Computed maximum zone-centre phonon frequency without LO shift and Debye temperature of crystals that contain germanium

Below you will find maximum zone-centre phonon frequency without LO shift and Debye temperature of 15 crystals that contain germanium. The numbers come from GFN1-xTB calculations run in tblite. Mean atomic mass is listed for reference only. It comes from the formula, not from the calculations.

```
crystal     structure  mean atomic mass (u)  max. phonon at Γ, no LO shift (cm⁻¹)  elastic Debye temperature (K)
Si4GeC5           R3m                 24.50                                 768.3                          884.8
Si7GeSnC7        P3m1                 29.50                                 855.1                          698.1
GeC          wurtzite                 42.32                                 657.0                          624.9
Si5Ge4PbC2         Cm                 55.18                                 712.9                          380.7
SiGe         wurtzite                 50.36                                 332.9                          378.6
Si5Ge3Sn2          Cm                 59.57                                 446.8                          336.5
Si3Ge2Sn         Imm2                 58.04                                 418.1                          324.9
Si5GeSn2           Cm                 56.31                                 458.4                          323.7
Si2Ge3Sn           Cc                 65.46                                 349.9                          317.0
Ti4GeC3         P-43m                 37.52                                 583.3                          316.5
Si4Ge5Pb        I-4m2                 68.27                                 316.6                          296.8
Si10GeSn5          P2                 59.19                                 472.0                          296.5
Si3Ge5Sn2       I-4m2                 68.48                                 338.4                          290.9
Si4Ge7Sn3         R3m                 69.78                                 345.4                          282.2
SiGe4Sn5           Cm                 91.22                                 347.1                          227.6
```

In most cases a higher mean atomic mass goes along with a lower Debye temperature. Si5Ge3Sn2 and Ti4GeC3 are a case where it does not hold. Si5Ge3Sn2 has 59.57 u for mean atomic mass and Ti4GeC3 has 37.52 u, yet the Debye temperature of Si5Ge3Sn2 is higher, at 336.5 K against 316.5 K.